We use GPAW 26.7.0 with PBE+D3(BJ) to calculate the defect formation energy, gap between filled and empty levels and maximum shift of a host atom of 8 point defects in crystals that contain sulfur. The table shows the results.

| crystal | crystal structure | defect | defect formation energy (eV) | gap between filled and empty levels (eV) | max. shift of a host atom (Å) |
|---|---|---|---|---|---|
| WMo3Se2S6 | Cm | S vacancy (site 5 of 6), cell of 23 atoms | 3.4 | 0.08 | 0.051 |
| Mo2SeS3 | Pmn2_1 | Mo vacancy (next to 3 S and 3 Se), cell of 23 atoms | 5.8 | 0.02 | 0.429 |
| SnS2 | CdI2 type | Li interstitial, cell of 28 atoms | -1.7 | 0.00 | 0.257 |
| WMoS4 | R3m | F interstitial, cell of 25 atoms | 0.2 | 0.00 | 0.221 |
| W2Se3S | P3m1 | Se-on-S antisite, cell of 24 atoms | 0.6 | 0.80 | 0.027 |
| MoSeS | P-6m2 | H interstitial, cell of 25 atoms | 0.9 | 0.00 | 0.054 |
| W2TeS3 | P3m1 | W interstitial, cell of 25 atoms | 4.2 | 0.00 | 1.028 |
| Mo2TeSe2S | P3m1 | Se-on-Te antisite, cell of 24 atoms | -0.8 | 0.42 | 0.031 |

As a rule, the table shows a smaller maximum shift of a host atom for crystals whose gap between filled and empty levels is larger. Compared with the H interstitial in MoSeS, the Mo vacancy in Mo2SeS3 goes against the trend. It has a larger gap between filled and empty levels, 0.02 eV instead of 0.00 eV, and still its maximum shift of a host atom of 0.429 Å is larger than the 0.054 Å of the H interstitial in MoSeS. Averaged over the 5 crystals that contain selenium, the gap between filled and empty levels is 0.26 eV. For the remaining crystals, the mean is 0.00 eV. The defect energies assume neutral defects and atoms exchanged with the pure elements.